We compute the Debye temperature and maximum zone-centre phonon frequency without LO shift of 12 crystals that contain nitrogen with PET-MAD-S 1.6, using UPET 0.3.1, and collect the results in the table. Calculations of this kind do not show whether all of these crystals can be made, and some of them exist only on paper.

| crystal | elastic Debye temperature (K) | max. phonon at Γ, no LO shift (cm⁻¹) |
|---|---|---|
| ScAl2GaN4 (R3m) | 883 | 791 |
| Zr3Hf2N5 (R-3m) | 531 | 506 |
| Sr2NF (R-3m) | 372 | 428 |
| Ti2Nb3N5 (C2/m) | 645 | 588 |
| ZrHf2NbN4 (Cmmm) | 470 | 515 |
| TiSiN2 (R-3m) | 1044 | 780 |
| Zr3TiN2 (Pm) | 488 | 532 |
| TaN (rock salt) | 302 | 401 |
| Al5GaP2N4 (P3m1) | 660 | 759 |
| Li2AlCuN2 (Pmn2_1) | 691 | 778 |
| Sc3Al2InN6 (P3m1) | 546 | 780 |
| HfTi2CN2 (P3m1) | 677 | 630 |

- Crystals with a higher Debye temperature mostly have a higher maximum zone-centre phonon frequency without LO shift as well.
- HfTi2CN2 and Sc3Al2InN6 run against this tendency: HfTi2CN2 has the higher Debye temperature of the two (677 K against 546 K), yet its maximum zone-centre phonon frequency without LO shift, 630 cm⁻¹, is lower than that of Sc3Al2InN6, 780 cm⁻¹.
- The Debye temperature ranges from 302 K for TaN to 1044 K for TiSiN2.